# Films with (001) faces compared by net spin moment per atom and work function

This section collects net spin moment per atom and work function for 12 films with (001) faces. The values are results of r2SCAN calculations carried out with VASP. Structural relaxation had been done separately, with PBEsol, prior to the calculations reported here.

| crystal | crystal structure | film | net moment per atom (μB) | work function (eV) |
|---|---|---|---|---|
| Ti2CrN3(001) | Immm | 8.8 Å | 0.4 | 3.247 |
| FeSb2(001) | Pnnm | 4.7 Å | 0.7 | 4.116 |
| MnS2(001) | Pa-3 | 5.4 Å | 1.0 | 4.398 |
| CoCu2(001) | I4/mmm | 11.0 Å | 0.6 | 4.484 |
| FeCo2Ni2Pt(001) | – | 10 Å, Fe at the surface | 1.4 | 4.650 |
| FeB(001) | Pnma | 4.0 Å | 1.1 | 4.681 |
| CoRh(001) | C2/m | 4.3 Å | 1.7 | 4.718 |
| Fe2CoPt(001) | Cmcm | 6.1 Å | 2.2 | 4.845 |
| MnFe2(001) | Fmmm | 17.9 Å | 1.9 | 4.979 |
| NiPd(001) | C2/m | 4.3 Å | 0.6 | 5.014 |
| VO2(001) | rutile | 5.6 Å | 0.3 | 5.122 |
| FeB4(001) | Pnnm | 9.0 Å | 0.1 | 5.306 |

At the upper end of the net spin moment per atom column stands Fe2CoPt(001) with 2.2 μB. At the lower end stands FeB4(001) with 0.1 μB. In this table, the net spin moment per atom and the work function show no clear relation to each other. Averaged over the 4 crystals that contain cobalt, the net spin moment per atom is 1.5 μB. For the remaining crystals the average is 0.8 μB.